This table holds calculated Fermi velocity and transverse speed of sound for 11 crystals of space group I4/mmm. The calculations used r2SCAN as implemented in VASP.

\begin{tabular}{lrr}
\hline
crystal & mean Fermi velocity (×10⁵ m/s) & transverse speed of sound (km/s) \\
\hline
InAu2 & 12.0 & 0.94 \\
HfH2 & 5.3 & 1.48 \\
V2In & 3.8 & 3.49 \\
WGe2 & 4.7 & 3.59 \\
V2Ga & 2.9 & 3.65 \\
Cr2Ga & 3.1 & 3.72 \\
HfAl3 & 6.9 & 3.84 \\
TaAl3 & 3.4 & 4.08 \\
Cr2Al & 3.1 & 4.34 \\
V2Al & 3.0 & 4.38 \\
Si & 18.6 & 4.83 \\
\hline
\end{tabular}

No trend links the Fermi velocity to the transverse speed of sound among the listed crystals.